### Maximum atomic spin moments of crystals that contain molybdenum: calculated values

For 13 crystals that contain molybdenum, I calculated the maximum atomic spin moments with AM05 in VASP. The results are in the table below. Before these calculations, the structures were relaxed with PBE. The mean atomic mass in the table is not a result of the calculations. It follows directly from the formula.

```
crystal         structure  mean atomic mass (u)  max. spin moment of an atom (μB)
VCo2MoSi2           P-4m2                  53.5                              0.00
CoMoSi       half-Heusler                  61.0                              0.33
Co3Mo            P6_3/mmc                  68.2                              0.34
K2IrMoO6           P4/mmm                  46.2                              0.42
VCo4Mo3Si4          P-43m                  57.2                              0.49
TaMoSb2O8             I-4                  54.0                              0.67
TiCr2Mo3N6          P-31m                  43.6                              0.82
ZrFe3Mo3Si6          Cmm2                  55.0                              1.96
ZrFe3Mo3Ge6          Cmm2                  75.6                              2.20
ZrCrMoN3             P3m1                  46.9                              2.38
ZrFe3Mo3Sn6          Cmm2                  96.8                              2.43
CrMoN2               R-3m                  44.0                              2.60
LaMnTlMoO6          F-43m                  59.0                              3.60
```

In this table, the mean atomic mass and the maximum atomic spin moment do not appear to be related in any clear way. In the series ZrFe3Mo3Si6 1.96 μB, ZrFe3Mo3Ge6 2.20 μB, ZrFe3Mo3Sn6 2.43 μB, where only one element changes down a group of the periodic table, the maximum atomic spin moment rises at each step.